The following table gives the net spin moment per atom, degree of spin polarisation near the Fermi level and density of states near the Fermi level of 12 crystals that contain carbon. The values are results of WC calculations carried out in FLEUR MaX-R8.1. Structural relaxation preceded these calculations and was done with PBE. The column of mean atomic mass derives from the formula alone, not from the calculations.

```
crystal              net moment per atom (μB)  mean atomic mass (u)  degree of spin polarisation (%)  DOS within 0.2 eV of the Fermi level (states/eV per atom)
TiW3CN3 (P3m1)                          0.045                    82                              9.1                                                      0.492
Zr3VCN3 (Amm2)                          0.079                    47                              8.6                                                      0.400
Hf3VCN3 (Amm2)                          0.103                    80                             10.6                                                      0.378
NbVC2 (P-6m2)                           0.144                    42                              1.6                                                      0.822
Cr2CN (P-3m1)                           0.215                    33                             38.5                                                      0.894
V3C2F (P-4m2)                           0.274                    33                             16.6                                                      0.886
VC (WC type)                            0.275                    31                              9.4                                                      0.866
Ga2Fe3Mo3C2 (P-4m2)                     0.476                    62                             25.2                                                      0.841
TaCrC2 (P4/mmm)                         0.515                    64                             45.0                                                      0.568
CoBC (P-6m2)                            0.538                    27                             86.3                                                      1.038
HfCrCN (P4/mmm)                         0.557                    64                             46.0                                                      0.453
Cr3Ga2Fe3C2 (P-4m2)                     0.691                    49                             16.1                                                      0.850
```

On the whole, the net spin moment per atom is larger where the degree of spin polarisation near the Fermi level is higher. An exception is Cr2CN: its degree of spin polarisation near the Fermi level is higher than that of Cr3Ga2Fe3C2 (38.5 % against 16.1 %), yet its net spin moment per atom is smaller (0.215 μB against 0.691 μB). Another exception is found for TiW3CN3 and NbVC2. The degree of spin polarisation near the Fermi level of TiW3CN3 (9.1 %) is higher than that of NbVC2 (1.6 %), whereas the net spin moment per atom of TiW3CN3, at 0.045 μB, is smaller than the 0.144 μB obtained for NbVC2. Dividing the table by whether the crystals contain vanadium gives a mean net spin moment per atom of 0.175 μB for the 5 that do and 0.434 μB for those that do not.

The calculations cannot tell whether each of these crystals can be made, and a number of them are purely hypothetical.